Mean nearest-neighbour distance, density and minimum direct gap of crystals that contain selenium

I calculated the mean nearest-neighbour distance, density and minimum direct gap of 12 crystals that contain selenium with rSCAN in GPAW, and the results are in the table below. The mean atomic mass in the table is not a result of the calculations. It follows directly from the formula.

| crystal | mean atomic mass (u) | mean nearest-neighbour distance (Å) | density (g/cm³) | minimum direct gap (eV) |
|---|---|---|---|---|
| Li2Se (antifluorite) | 31.0 | 2.597 | 2.9 | 4.00 |
| SrSe (rock salt) | 83.3 | 3.134 | 4.5 | 3.23 |
| RbLiSe (P4/nmm) | 57.1 | 2.930 | 3.6 | 2.96 |
| Lu2SeO2 (P-3m1) | 92.2 | 2.366 | 9.4 | 2.59 |
| Zn4SeS3 (P-43m) | 54.6 | 2.348 | 4.5 | 2.41 |
| ZnSe (wurtzite) | 72.2 | 2.448 | 5.3 | 1.92 |
| NaInSe2 (R-3m) | 73.9 | 2.833 | 5.1 | 1.72 |
| ZnCdSe2 (P3m1) | 83.9 | 2.502 | 5.4 | 1.20 |
| NaSbSe2 (R-3m) | 75.7 | 2.925 | 4.9 | 1.15 |
| KNbSe3 (R3m) | 73.8 | 2.625 | 4.4 | 0.81 |
| CdSe (NiAs type) | 95.7 | 2.852 | 6.8 | 0.54 |
| HgCdSe2 (P-4m2) | 117.7 | 2.661 | 6.7 | 0.18 |

Lu2SeO2 has the highest density in the table, 9.4 g/cm³, and Li2Se the lowest, 2.9 g/cm³. On the whole, the density tends to be higher where the mean atomic mass is higher. This does not hold for SrSe and ZnSe. Although SrSe has a higher mean atomic mass, 83.3 u against 72.2 u, its density of 4.5 g/cm³ is lower than the 5.3 g/cm³ of ZnSe. Although the atoms of SrSe are heavier than those of ZnSe, SrSe has the lower density. The reason is the volume per atom, which is 30.788 Å³ for SrSe and 22.623 Å³ for ZnSe. Of HgCdSe2 and Lu2SeO2, HgCdSe2 has the higher mean atomic mass, 117.7 u to 92.2 u, and still its density (6.7 g/cm³) is lower than that of Lu2SeO2 (9.4 g/cm³). So this pair breaks the tendency too. HgCdSe2 is the less dense of the two even though its atoms are heavier, because they take up more room: a volume per atom of 29.263 Å³ against 16.204 Å³ for Lu2SeO2.